## Crystals of space group P3m1: band gap, mean nearest-neighbour distance and density

The band gap, mean nearest-neighbour distance and density given here for 10 crystals of space group P3m1 are calculated values (SCAN, VASP 6.6.1). Mean atomic masses were computed from the formula of each crystal and are not results of the calculations.

| crystal | band gap (eV) | mean atomic mass (u) | mean nearest-neighbour distance (Å) | density (g/cm³) |
|---|---|---|---|---|
| BaAlSiH | 0.97 | 48.35 | 2.142 | 3.78 |
| ZnCdTe2 | 1.06 | 108.25 | 2.685 | 5.72 |
| Hg4Se3S | 0.00 | 133.92 | 2.622 | 7.86 |
| GaInBi2 | 0.00 | 150.63 | 2.794 | 7.16 |
| Hg4SeS3 | 0.00 | 122.19 | 2.571 | 7.64 |
| MgCdTeS | 1.10 | 74.09 | 2.552 | 4.26 |
| Ge2Sn5C3 | 0.00 | 77.48 | 2.352 | 6.11 |
| Ga2AsN | 0.00 | 57.09 | 2.091 | 5.69 |
| Al2BP3 | 1.35 | 26.28 | 2.167 | 2.50 |
| HfSi4GeC6 | 1.02 | 36.29 | 1.912 | 5.27 |

A similar density does not imply a similar band gap, as seen for ZnCdTe2 (5.72 g/cm³, 1.06 eV) and Ga2AsN (5.69 g/cm³, 0.00 eV). A higher density is mostly accompanied by a smaller band gap in this table. An exception is ZnCdTe2: its density is higher than that of BaAlSiH (5.72 g/cm³ against 3.78 g/cm³), yet its band gap is larger (1.06 eV against 0.97 eV).